## Maximum atomic spin moment and formation energy calculated for crystals that contain boron

The following table gives maximum atomic spin moment and formation energy for 9 crystals that contain boron. The values were obtained with PBE+U, as implemented in VASP 6.6.1. Mean atomic masses are obtained from the chemical formula, not from the calculations.

```
crystal             max. spin moment of an atom (μB)  formation energy (eV/atom)  mean atomic mass (u)
CaCoB3O7 (Cmme)                                 0.00                      -2.694                  20.3
GdCo12B6 (R-3m)                                 6.93                      -0.348                  48.9
VPbBO4 (Cmce)                                   1.91                      -2.354                  47.6
Sr2NiB2O6 (P2_1/c)                              1.77                      -2.805                  32.0
GdFe4B4 (P4_2/n)                                6.90                      -0.462                  47.1
LaGdB12 (P4/mmm)                                6.89                      -0.489                  30.4
LaCrBO5 (P3_1)                                  2.01                      -2.909                  35.2
Co3BAsO7 (Cm)                                   2.73                      -1.772                  31.2
GdLuNi8B2 (P6/mmm)                              6.90                      -0.498                  68.6
```

Crystals with a higher formation energy mostly have a larger maximum atomic spin moment as well. CaCoB3O7 and LaCrBO5 run against this tendency. The formation energy is -2.694 eV/atom for CaCoB3O7 and -2.909 eV/atom for LaCrBO5, but the maximum atomic spin moment of CaCoB3O7, 0.00 μB, is smaller than that of LaCrBO5, 2.01 μB.

Averaged over the 5 crystals that contain oxygen, the maximum atomic spin moment is 1.68 μB, compared with 6.91 μB for the rest. Among these crystals, the maximum atomic spin moment is largest for GdCo12B6, at 6.93 μB, and smallest for CaCoB3O7, at 0.00 μB.